# Crystals that contain nickel: formation energy, mean nearest-neighbour distance and density

This table lists formation energy, mean nearest-neighbour distance and density for 15 crystals that contain nickel, all calculated with PBE in GPAW.

| crystal | structure | formation energy (eV/atom) | mean nearest-neighbour distance (Å) | density (g/cm³) |
|---|---|---|---|---|
| Ni2SbAs | P-6m2 | -0.25 | 2.4940 | 8.11 |
| CoNi3Si2Ge2 | Pm | -0.40 | 2.3099 | 7.03 |
| Ni4GeS8 | F-43m | -0.24 | 2.2839 | 4.09 |
| GaNi2Ru | Heusler | 0.00 | 2.5370 | 9.52 |
| Ce2Ni5Cu5 | Amm2 | -0.26 | 2.5308 | 8.50 |
| Ti4CoNi3Si4 | Pm | -0.83 | 2.3961 | 5.65 |
| Al6Ni2Ru | P-3m1 | -0.39 | 2.4672 | 4.42 |
| FeNiPdPt | Pmmm | -0.14 | 2.6613 | 12.62 |
| AlNiRhIr | R3m | -0.21 | 2.4835 | 11.65 |
| Al8Co2NiPt | P422 | -0.48 | 2.4710 | 5.50 |
| Al3Ni5Ge2 | P4/mmm | -0.42 | 2.5204 | 6.92 |
| CoNi3Si8 | Pm-3m | -0.41 | 2.3340 | 4.80 |
| NiAu2PtSi4 | Pm | -0.22 | 2.3660 | 9.47 |
| NiCuIr2 | I4/mmm | 0.17 | 2.6239 | 16.12 |
| Ni2PI | P-6m2 | -0.03 | 2.4539 | 6.66 |

The range of mean nearest-neighbour distance runs from 2.2839 Å for Ni4GeS8 up to 2.6613 Å for FeNiPdPt. There's a general trend here: the higher the density, the larger the mean nearest-neighbour distance, more or less. It doesn't hold for CoNi3Si2Ge2 compared with Al6Ni2Ru. Its density is higher (7.03 g/cm³ against 4.42 g/cm³), yet its mean nearest-neighbour distance, at 2.3099 Å, is smaller than that of Al6Ni2Ru, at 2.4672 Å. NiAu2PtSi4 and Al8Co2NiPt don't follow it either: NiAu2PtSi4 has the higher density, 9.47 g/cm³ to 5.50 g/cm³ for Al8Co2NiPt, but a mean nearest-neighbour distance of 2.3660 Å, which is smaller than the 2.4710 Å of Al8Co2NiPt.